Density, band gap and volume per atom for crystals that contain boron

This table holds calculated density, band gap and volume per atom for 6 crystals that contain boron. The method was SOGGA11, and the program was VASP 6.6.1.

\begin{tabular}{lrrrr}
\hline
crystal & structure & density (g/cm³) & band gap (eV) & volume per atom (Å³) \\
\hline
BP & wurtzite & 3.02 & 0.5 & 11.48 \\
B3PN2 & Imm2 & 3.36 & 0.3 & 7.53 \\
CuBSe2 & I-42d & 5.75 & 1.0 & 16.78 \\
NiPdB & P4/nbm & 9.00 & 0.0 & 10.82 \\
NiPdB & P4/mbm & 9.02 & 0.0 & 10.79 \\
Pd2B & I4/mcm & 10.21 & 0.0 & 12.12 \\
\hline
\end{tabular}

A higher density usually goes with a smaller band gap in this table. Not all pairs follow the trend. CuBSe2 has a higher density than BP (5.75 g/cm³ vs. 3.02 g/cm³). Its band gap is larger, though: 1.0 eV vs. 0.5 eV.